Crystals that contain tantalum: Grüneisen parameter, volume per atom and bulk modulus

We run PBEsol calculations in VASP 6.6.1 on 8 crystals that contain tantalum and collect their Grüneisen parameter, volume per atom and bulk modulus in the table below.

```
crystal,structure,Grüneisen parameter at 300 K,volume per atom (Å³),bulk modulus (GPa)
Ta6SnSb,Pm-3,1.861,18.1,199
TaNb3,Fm-3m,1.713,17.5,190
TiTaW2,Pmmm,1.680,16.1,236
TaSi2,P6_222,1.586,14.3,198
Ta3B2,P4/mbm,1.510,12.4,278
TaNbC2,R-3m,1.900,11.0,332
Ta2AlB6,R-3m,1.790,8.9,271
Ta2VB6,R-3m,1.809,8.7,310
```

The table shows a clear tendency. Crystals whose volume per atom is larger mostly have a bulk modulus that is lower. Ta6SnSb breaks this: its volume per atom is 18.1 Å³ against 17.5 Å³ for TaNb3, so it has the larger volume per atom, yet its bulk modulus of 199 GPa is higher than the 190 GPa of TaNb3. Of all these crystals, TaNb3 shows the lowest bulk modulus at 190 GPa, while TaNbC2 reaches 332 GPa, the highest bulk modulus here.